### Films that contain selenium: calculated ionisation energy, electron affinity and minimum direct gap

The table lists the ionisation energy, electron affinity and minimum direct gap of 8 films that contain selenium, as calculated with rev-vdW-DF2 in CP2K 2026.2. All calculations use crystal structures that had previously been relaxed with PBE.

\begin{tabular}{lrrrrr}
\hline
crystal & crystal structure & film & ionisation energy (eV) & electron affinity (eV) & minimum direct gap (eV) \\
\hline
Ge3TeSeS(010) & Cm & 6.0 Å & 5.18 & 4.5 & 0.872 \\
ZrHfSeO3(010) & – & 10 Å, Se at the surface & 6.66 & 4.8 & 2.175 \\
Zn4CdSe5(11-20) & R3m & 6.2 Å & 5.84 & 4.2 & 1.666 \\
GaCuSe2(110) & I-42d & 6.0 Å & 5.38 & 4.6 & 1.086 \\
LiSbSe2(010) & P2\_1/m & 17.2 Å & 5.09 & 4.8 & 0.330 \\
KSbSe2(001) & P2/c & 6.3 Å & 5.00 & 4.0 & 1.036 \\
TlBiSeS(100) & C2/m & 15.1 Å & 4.44 & 3.6 & 0.809 \\
InAuTeSe(11-20) & R3m & 9.1 Å & 5.30 & 4.7 & 0.742 \\
\hline
\end{tabular}

The table shows a tendency for the ionisation energy to be higher in crystals whose minimum direct gap is larger. The tendency does not hold for every pair. For KSbSe2(001), the minimum direct gap is larger than for InAuTeSe(11-20) (1.036 eV and 0.742 eV), but the ionisation energy is lower (5.00 eV and 5.30 eV). The tendency is also not followed by TlBiSeS(100) relative to LiSbSe2(010). At 0.809 eV, the minimum direct gap of TlBiSeS(100) is larger than that of LiSbSe2(010) (0.330 eV), whereas the ionisation energy of TlBiSeS(100), at 4.44 eV, is lower than that of LiSbSe2(010), at 5.09 eV. Among these crystals, the minimum direct gap of ZrHfSeO3(010) is the largest, at 2.175 eV. That of LiSbSe2(010) is the smallest, at 0.330 eV.